**Worked example: Debye temperature and bulk modulus of crystals of four elements**

This exercise uses 13 crystals of four elements. Their Debye temperature and bulk modulus come from calculations with PBEsol in VASP.

| crystal | structure | elastic Debye temperature (K) | bulk modulus (GPa) |
|---|---|---|---|
| TiNbAl2Ru4 | P4/mmm | 488 | 239.10 |
| TiSiCN | P4/mmm | 894 | 228.45 |
| MgZnGeO4 | Imma | 613 | 178.40 |
| ScAl2InN4 | P-42m | 564 | 168.08 |
| Ba2TiSnO6 | Fm-3m | 546 | 164.12 |
| ZnIn2SnO6 | R3 | 418 | 159.15 |
| LiCo2AgO4 | C2/m | 319 | 145.63 |
| CaHfZnIr | F-43m | 229 | 119.26 |
| TaNbV2O10 | P4 | 449 | 63.29 |
| AlHgAsSe | R3m | 229 | 60.76 |
| CaLi4Se2I2 | P4/mmm | 205 | 25.25 |
| ZrSnSe2S2 | C2 | 129 | 11.74 |
| CsTiTlF6 | P3m1 | 156 | 11.59 |

Crystals with a higher bulk modulus mostly have a higher Debye temperature as well. Compare TiNbAl2Ru4 and MgZnGeO4. The bulk modulus is higher for TiNbAl2Ru4, 239.10 GPa against 178.40 GPa. Still, the Debye temperature of TiNbAl2Ru4 is lower, 488 K against 613 K. 3 crystals in the table contain selenium. Their mean bulk modulus is 32.58 GPa. The other crystals have a mean bulk modulus of 147.71 GPa.